We calculated volume per atom and density for 7 crystals of space group P4/mmm that contain bromine. The method was PBE, and the program was VASP. The formula of each crystal fixes its mean atomic mass. The calculations play no part in it.

| crystal | volume per atom (Å³) | density (g/cm³) | mean atomic mass (u) |
|---|---|---|---|
| HfBiBr2 | 26.28 | 8.6 | 137 |
| Ag2IBr | 27.15 | 6.5 | 106 |
| Ta3Br | 18.59 | 13.9 | 156 |
| Sn3Br | 28.38 | 6.4 | 109 |
| SrBr3 | 29.55 | 4.6 | 82 |
| BaCaBr4 | 54.51 | 2.5 | 83 |
| ErTl3Br | 33.94 | 8.4 | 172 |

The mean atomic mass and the density tend to rise together. Sn3Br and Ag2IBr go against the tendency. The mean atomic mass is higher for Sn3Br, at 109 u against 106 u. Its density is still lower, at 6.4 g/cm³ against 6.5 g/cm³.

We obtain density from two quantities. One is the mean atomic mass in u. The other is the volume per atom in Å³. Their ratio, times 1.6605, gives the density in g/cm³. Of all entries, Ta3Br has the highest density (13.9 g/cm³). BaCaBr4 has the lowest (2.5 g/cm³).